# Computed elastic constant C33, density, maximum zone-centre phonon frequency without LO shift and shear modulus of crystals of space group P-6m2 that contain molybdenum

The table lists the elastic constant C33, density, maximum zone-centre phonon frequency without LO shift and shear modulus of 13 crystals of space group P-6m2 that contain molybdenum, which we calculate with PET-OMat-S in UPET.

| crystal | C33 (GPa) | density (g/cm³) | max. phonon at Γ, no LO shift (cm⁻¹) | shear modulus (GPa) |
|---|---|---|---|---|
| MnAl9CdMo | 81.0 | 4.177 | 380 | 10.71 |
| Ti2MoSiC2 | 356.7 | 5.637 | 659 | 124.72 |
| NbV4MoC6 | 743.3 | 6.537 | 722 | 153.52 |
| V5MoN6 | 846.5 | 6.771 | 663 | 236.61 |
| Cr4MoN5 | 856.8 | 7.283 | 642 | 170.69 |
| TiMo3N4 | 682.8 | 8.142 | 627 | 204.75 |
| Nb5MoN6 | 595.4 | 8.273 | 642 | 169.16 |
| NbCo6Mo | 415.4 | 9.577 | 282 | 113.86 |
| WMoN2 | 589.0 | 12.620 | 505 | 130.88 |
| Ta2MoCN2 | 660.5 | 12.700 | 690 | 186.59 |
| Ru6WMo | 475.5 | 12.873 | 215 | 110.12 |
| Ta5MoN6 | 734.3 | 13.861 | 609 | 204.82 |
| Ir9Mo | 570.5 | 20.690 | 235 | 131.56 |

At 856.8 GPa, the elastic constant C33 of Cr4MoN5 exceeds that of every other crystal here, and at 81.0 GPa, the elastic constant C33 of MnAl9CdMo falls below all the rest. A higher elastic constant C33 tends to go with a higher shear modulus in this set. NbV4MoC6 and Ta2MoCN2 run against this tendency: NbV4MoC6 has the higher elastic constant C33 of the two (743.3 GPa against 660.5 GPa), yet its shear modulus, 153.52 GPa, is lower than that of Ta2MoCN2, 186.59 GPa.